The density of states near the Fermi level and work function of 11 films with (001) faces that contain ruthenium follow. They were calculated with VASP 6.6.1, using r2SCAN. The geometries come from an earlier relaxation with PBEsol.

\begin{tabular}{lrrrr}
\hline
crystal & crystal structure & film & DOS within 0.2 eV of the Fermi level (states/eV per atom) & work function (eV) \\
\hline
Pt2Ru3(001) & – & 9 Å, Pt at the surface & 0.997 & 5.402 \\
CuRu(001) & – & 7 Å, Ru at the surface & 1.054 & 5.318 \\
RhRu2(001) & Cmcm & 6.4 Å & 1.320 & 5.103 \\
CoRu3(001) & C2/m & 4.6 Å & 1.397 & 4.894 \\
Ru(001) & – & 9 Å, Ru at the surface & 1.408 & 4.840 \\
NiRuGe2(001) & P2\_1/m & 6.3 Å & 0.464 & 4.724 \\
AlNiRu(001) & Cmcm & 9.4 Å & 0.971 & 4.681 \\
SrRuO3(001) & Pnma & 8.3 Å & 0.847 & 4.614 \\
FeNi2Ru(001) & – & 9 Å, Ru at the surface & 0.760 & 4.596 \\
TiCuRu(001) & – & 9 Å, Ru at the surface & 0.745 & 4.540 \\
RuO2(001) & rutile & 7.7 Å & 0.465 & 4.346 \\
\hline
\end{tabular}

- The highest density of states near the Fermi level belongs to Ru(001), at 1.408 states/eV per atom. The lowest density of states near the Fermi level belongs to NiRuGe2(001), at 0.464 states/eV per atom.
- In most cases a larger work function goes with a higher density of states near the Fermi level. This is a tendency, not a law.
- Compare Pt2Ru3(001) and Ru(001). The work function of Pt2Ru3(001) is larger: 5.402 eV against 4.840 eV. But its density of states near the Fermi level is lower: 0.997 states/eV per atom against 1.408 states/eV per atom.
- Crystals that contain nickel: 3 entries, mean density of states near the Fermi level 0.732 states/eV per atom. All others: mean density of states near the Fermi level 1.029 states/eV per atom.